### Calculated Poisson's ratio, transverse speed of sound, longitudinal speed of sound and volume per atom of crystals of three elements

Below are the Poisson's ratio, transverse speed of sound, longitudinal speed of sound and volume per atom of 9 crystals of three elements. All values come from calculations with LDA in VASP.

```
crystal	structure	Poisson's ratio	transverse speed of sound (km/s)	longitudinal speed of sound (km/s)	volume per atom (Å³)
TiSiO4	Cmmm	0.27	6.0	10.56	8.92
NiRuSi2	P2_1	0.31	3.7	7.10	11.79
HfSiC2	P3m1	0.34	2.9	5.94	12.73
GaInN2	Pmn2_1	0.30	3.4	6.34	12.96
NiIrSi4	P4/mmm	0.37	2.8	6.02	13.98
Ga2AsP	P3m1	0.25	3.2	5.51	20.82
PbSnS2	P4/mmm	0.28	2.2	4.08	24.09
Y3MgTl2	P-3m1	0.30	2.0	3.72	25.11
Cd4TeSe3	P-43m	0.37	1.6	3.57	28.72
```

Taken over the whole table, a lower longitudinal speed of sound is mostly found together with a larger volume per atom. With a volume per atom of 12.96 Å³, GaInN2 exceeds HfSiC2 (12.73 Å³) in this respect, yet the longitudinal speed of sound of GaInN2, 6.34 km/s, is higher than that of HfSiC2, 5.94 km/s.

Averaged over the 4 crystals that contain silicon, the longitudinal speed of sound comes to 7.41 km/s. For the others the mean is 4.64 km/s. The longitudinal speed of sound ranges from 3.57 km/s for Cd4TeSe3 to 10.56 km/s for TiSiO4. Densities here may be slightly too high, since LDA usually gives volumes slightly smaller than measured.